Computed maximum zone-centre phonon frequency without LO shift, volume per atom and minimum optical phonon frequency of crystals of space group R32

We calculated the maximum zone-centre phonon frequency without LO shift, volume per atom and minimum optical phonon frequency of 10 crystals of space group R32. The method was PET-OMat-S, and the program was UPET. The results are in the table. No calculation was needed for the mean atomic mass. The formula fixed it.

| crystal | max. phonon at Γ, no LO shift (cm⁻¹) | mean atomic mass (u) | volume per atom (Å³) | min. optical phonon at Γ (cm⁻¹) |
|---|---|---|---|---|
| Cr3Mo3Ge2 | 273 | 73.64 | 13.7 | 139.08 |
| Mg3S2 | 283 | 27.41 | 21.2 | 46.13 |
| Ru5Mo3 | 261 | 99.15 | 14.8 | 89.91 |
| Sr2SiCO6 | 1349 | 31.13 | 15.8 | 60.69 |
| Mg3V2As3 | 360 | 49.95 | 17.8 | −54.28 |
| AlFeO3 | 666 | 26.16 | 9.6 | 194.06 |
| Zr3Te2S | 242 | 93.49 | 22.3 | 108.49 |
| HfFe2PbO6 | 654 | 59.34 | 12.0 | −234.88 |
| V2Al3As3 | 381 | 50.95 | 15.9 | 57.10 |
| SrTiIn2O6 | 669 | 46.11 | 13.9 | −298.41 |

A higher maximum zone-centre phonon frequency without LO shift generally went with a lower mean atomic mass. This was a tendency, not a strict rule. Compare HfFe2PbO6 with Mg3S2. The maximum zone-centre phonon frequency without LO shift of HfFe2PbO6 was 654 cm⁻¹, that of Mg3S2 was 283 cm⁻¹. The mean atomic mass came to 59.34 u and 27.41 u. So the mean atomic mass of HfFe2PbO6 was higher, against the tendency. By maximum zone-centre phonon frequency without LO shift, AlFeO3 and HfFe2PbO6 were almost twins, with 666 cm⁻¹ and 654 cm⁻¹. By mean atomic mass they were not, with 26.16 u and 59.34 u. Some frequencies in the table were negative. By convention, these marked imaginary modes. Such modes showed that this form of the structure was not stable.